### Crystals that contain tungsten: band gaps

The table holds calculated band gaps. It covers 10 crystals that contain tungsten. The calculations used rev-vdW-DF2 in CP2K. A relaxation with rVV10 preceded these calculations. The mean atomic mass is taken directly from the formula. Some of these crystals exist only as calculations. Whether all of them can be made is not shown here.

```
crystal            band gap (eV)  mean atomic mass (u)
W2Te3Se (P3m1)               0.4                138.24
WMo3Te8 (P-6m2)              0.7                124.37
WMo3Te6Se2 (P3m1)            0.2                116.27
ReWTe2S2 (P3m1)              0.0                114.89
HfWTe2S2 (P3m1)              0.0                113.61
W3MoSe8 (Imm2)               0.9                106.60
WMoTe2S2 (P3m1)              0.5                 99.85
TiWTe2S2 (P3m1)              0.0                 91.84
WMoSn2S8 (Pmm2)              0.0                 64.47
WMoO6 (Pm)                   1.4                 46.97
```

Crystals that contain sulfur: 5 entries, mean band gap 0.1 eV. All others: mean band gap 0.7 eV. In this table the mean atomic mass and the band gap show no clear relation.